For 13 crystals that contain vanadium I ran HSE06 calculations in the unnamed plane-wave code. The table shows the resulting mean nearest-neighbour distance, longitudinal speed of sound, Poisson's ratio and transverse speed of sound.

```
crystal,structure,mean nearest-neighbour distance (Å),longitudinal speed of sound (km/s),Poisson's ratio,transverse speed of sound (km/s)
TaV2N3,R32,2.087,8.648,0.21,5.3
V2Al,I4/mmm,2.548,7.739,0.24,4.5
Zr2VC3,P-3m1,2.228,8.932,0.21,5.4
VCo2Si2,I4/mmm,2.280,7.304,0.31,3.8
V2Co,I4/mcm,2.394,6.459,0.40,2.7
VRh3,Cu3Au type,2.653,6.918,0.24,4.0
VMoSi2C4,P3m1,1.898,8.384,0.36,3.9
V3MoN4,P-6m2,2.063,10.348,0.20,6.4
Ta2VN3,R32,2.156,7.583,0.21,4.6
V2In,I4/mmm,2.612,6.027,0.23,3.5
ZrTaV4,Pmma,2.610,5.216,0.39,2.2
VW2N3,R32,2.121,7.341,0.26,4.2
V2CrFe,Heusler,2.470,7.750,0.27,4.4
```

Of all the entries, VRh3 comes out with the largest mean nearest-neighbour distance (2.653 Å), while the smallest mean nearest-neighbour distance belongs to VMoSi2C4 (1.898 Å). Crystals with a larger mean nearest-neighbour distance mostly have a lower longitudinal speed of sound, though not in every case. One case that doesn't fit is V2Al compared with VCo2Si2. The mean nearest-neighbour distance of V2Al is 2.548 Å and that of VCo2Si2 is 2.280 Å, but the longitudinal speed of sound of V2Al (7.739 km/s) is higher than the 7.304 km/s of VCo2Si2.